# Tellurium vacancies in crystals that contain tellurium: calculated defect formation energy, maximum shift of a host atom and outward shift of the neighbours

We calculate the defect formation energy, maximum shift of a host atom and outward shift of the neighbours of 6 tellurium vacancies in crystals that contain tellurium with PET-MAD-S 1.6 in UPET 0.3.1, and the table below gives the results.

```
crystal    crystal structure                                                       defect  defect formation energy (eV)  max. shift of a host atom (Å)  mean outward shift of neighbours (Å)
Mg3CdTeS3               P3m1                                 Te vacancy, cell of 31 atoms                           3.3                            1.0                                 −0.06
CuBiTeO               P4/nmm                                 Te vacancy, cell of 31 atoms                           2.6                            0.3                                 −0.26
ZnCdTe2                  R3m         Te vacancy (next to 3 Cd and 1 Zn), cell of 27 atoms                           2.3                            0.8                                 −0.41
SrGa2Te4                Cccm                   Te vacancy (site 1 of 2), cell of 27 atoms                           2.1                            1.0                                  0.10
ZrTiPTe2                   –  Te vacancy (next to 2 Ti and 1 Zr), sheet, cell of 19 atoms                           2.0                            0.2                                  0.21
CdSnTe2                 R-3m                                 Te vacancy, cell of 27 atoms                           1.7                            1.1                                 −0.04
```

Of all entries, the Te vacancy in CdSnTe2 shows the largest maximum shift of a host atom (1.1 Å) and the Te vacancy in ZrTiPTe2 the smallest maximum shift of a host atom (0.2 Å). For these crystals, the defect formation energy tells us little about the maximum shift of a host atom: the two show no clear relation. Among the crystals that contain cadmium, 3 in all, the mean maximum shift of a host atom is 1.0 Å. For the rest it is 0.5 Å.